The table lists the formation energy, band gap and lattice parameter a of 7 crystals of space group P321 that contain carbon, calculated with PBEsol in VASP 6.6.1.

| crystal | formation energy (eV/atom) | band gap (eV) | a (Å) |
|---|---|---|---|
| SnCO4 | -0.8102 | 0.91 | 4.643 |
| TaNbCN | -0.7895 | 0.00 | 5.233 |
| Si3SnC2 | 0.2826 | 0.80 | 5.939 |
| TaNbC2 | -0.1287 | 0.00 | 5.250 |
| Zr3Hf3C4N2 | -1.1649 | 0.00 | 5.579 |
| CaCO3 | -2.3530 | 4.94 | 4.981 |
| Si3Sn2C | 0.2113 | 0.53 | 6.604 |

Among these crystals, the lattice parameter a is largest for Si3Sn2C, at 6.604 Å, and smallest for SnCO4, at 4.643 Å. In general, the lattice parameter a is larger where the formation energy is higher. TaNbCN and Zr3Hf3C4N2 run against this tendency. The formation energy is -0.7895 eV/atom for TaNbCN and -1.1649 eV/atom for Zr3Hf3C4N2, but the lattice parameter a of TaNbCN, 5.233 Å, is smaller than that of Zr3Hf3C4N2, 5.579 Å.